## Calculated volume per atom and density of crystals of space group R-3m

This page collects calculated volume per atom and density for 6 crystals of space group R-3m. The calculations used BLYP+D3(BJ) as implemented in VASP.

```
crystal  volume per atom (Å³)  density (g/cm³)
Bi2Se3                   28.4            7.672
P                        16.3            3.163
As                       21.6            5.762
Sb                       30.4            6.660
BiTe                     32.7            8.541
Te                       32.1            6.607
```

BiTe has the highest density, at 8.541 g/cm³. P has the lowest, at 3.163 g/cm³. Crystals with a higher density mostly have a larger volume per atom as well. The tendency does not hold for Bi2Se3 and Te. With a density of 7.672 g/cm³ against 6.607 g/cm³, Bi2Se3 still has a volume per atom of 28.4 Å³, which is smaller than the 32.1 Å³ of Te. Density is the mean atomic mass divided by the volume per atom. With mass in u and volume in Å³, multiplying by 1.6605 gives g/cm³.